## The formation energy, bulk modulus and Young's modulus of crystals of space group Pmmm from calculation

The table lists the calculated formation energy, bulk modulus and Young's modulus of 18 crystals of space group Pmmm, obtained with MACE-MPA-0 in MACE 0.3.16.

```
crystal	formation energy (eV/atom)	bulk modulus (GPa)	Young's modulus (GPa)
Cd2Co3Ni3C2	0.10	163	176.4
AlIn3N4	-0.02	188	263.9
Mn2Fe3Ni7	-0.06	175	247.8
Ta2SiGe	-0.13	205	185.3
Ta2AuPd	-0.17	215	185.4
MnCoPdPt	-0.17	176	209.9
Ti3NbSi2Ge2	-0.44	135	131.6
Rb3K3Ag2O2	-0.60	13	24.5
Al8CoNi7	-0.65	173	194.9
TiCrCN	-0.70	204	293.3
LiLaCdP2	-0.74	62	69.6
YSc2InN4	-1.29	179	296.3
SiGeSnPbO8	-1.64	180	216.5
TiIrO4	-1.98	213	174.2
SnSiO4	-2.07	212	286.6
TaNb3O8	-2.64	229	195.2
KNaTaNbO6	-2.69	174	254.8
BaSrTiNbO6	-3.09	162	220.7
```

Across the table, the formation energy gives no clear indication of the Young's modulus. Of all entries, Cd2Co3Ni3C2 has the highest formation energy and BaSrTiNbO6 the lowest formation energy, with 0.10 eV/atom and −3.09 eV/atom. The 7 crystals that contain oxygen have a mean formation energy of −2.10 eV/atom, the others one of −0.39 eV/atom.